The table below lists the band gaps of 9 crystals that contain carbon, as calculated with mBJ in VASP. The geometries were not optimized anew: they had been relaxed beforehand with r2SCAN+D3(BJ). It should be kept in mind that the mean atomic mass follows from the formula alone and is not a computed result.

| crystal | structure | band gap (eV) | mean atomic mass (u) |
|---|---|---|---|
| Te2C | rutile | 1.3 | 89 |
| Se2C | rutile | 2.7 | 57 |
| SeC | Pnma | 3.2 | 45 |
| H5C5N3O | P-1 | 3.6 | 9 |
| Te2C | Pnma | 1.0 | 89 |
| CO2 | Pnma | 9.7 | 15 |
| CS2 | rutile | 3.6 | 25 |
| Se2C | Pnma | 2.4 | 57 |
| ZnH6C2 | P2_1/c | 5.8 | 11 |

A larger band gap is generally accompanied by a lower mean atomic mass in this table. The tendency does not hold in every case. Compare CO2 and H5C5N3O: the former has the larger band gap (9.7 eV against 3.6 eV), but its mean atomic mass is higher (15 u against 9 u). Among these crystals, CO2 has the largest band gap and Te2C (Pnma) the smallest.